Crystals that contain cadmium: bulk modulus, transverse speed of sound, shear modulus and volume per atom

Here are 16 crystals that contain cadmium with their bulk modulus, transverse speed of sound, shear modulus and volume per atom, all calculated with r2SCAN in the unnamed plane-wave code.

| crystal | structure | bulk modulus (GPa) | transverse speed of sound (km/s) | shear modulus (GPa) | volume per atom (Å³) |
|---|---|---|---|---|---|
| ZrCdN2 | P3m1 | 174.6 | 2.947 | 60 | 13.9 |
| MgIn4CdO8 | F-43m | 147.1 | 2.919 | 55 | 13.4 |
| CaCdGeP2 | P6_3mc | 55.7 | 2.689 | 30 | 23.3 |
| ZnCdO2 | R3m | 120.7 | 1.944 | 24 | 13.9 |
| Zn2CdHgS4 | P3m1 | 66.1 | 2.072 | 23 | 22.5 |
| ZnCd3SeS3 | Amm2 | 61.4 | 1.997 | 19 | 24.7 |
| GaCdBiTe | R3m | 40.9 | 1.725 | 19 | 33.6 |
| ZnCdHgSe3 | P3m1 | 54.0 | 1.663 | 17 | 26.9 |
| MgCd5SeS5 | P31m | 58.3 | 1.951 | 17 | 25.5 |
| CdS | P6_3mc | 60.5 | 1.897 | 17 | 25.4 |
| Cd3SeS2 | Imm2 | 57.4 | 1.810 | 16 | 26.5 |
| GaInCdTe4 | I-4 | 28.1 | 1.705 | 16 | 34.3 |
| BaNa4SrCd2Sb4 | Pm | 30.7 | 1.811 | 15 | 30.5 |
| CdHg4S5 | I-4m2 | 58.9 | 1.476 | 15 | 25.9 |
| Cd4TeSe3 | P3m1 | 47.9 | 1.614 | 14 | 30.4 |
| HgCdSe2 | Cm | 50.8 | 1.453 | 14 | 29.2 |

Of all the crystals here, GaInCdTe4 comes out with the largest volume per atom (34.3 Å³), while MgIn4CdO8 has the smallest (13.4 Å³). I see a tendency for the bulk modulus to be lower in crystals whose volume per atom is larger. CdHg4S5 and CaCdGeP2 go against this: CdHg4S5 has the larger volume per atom (25.9 Å³ against 23.3 Å³), yet its bulk modulus is higher, 58.9 GPa against 55.7 GPa. The mean volume per atom is 32.8 Å³ among the crystals that contain tellurium (there are 3) and 23.2 Å³ among the others.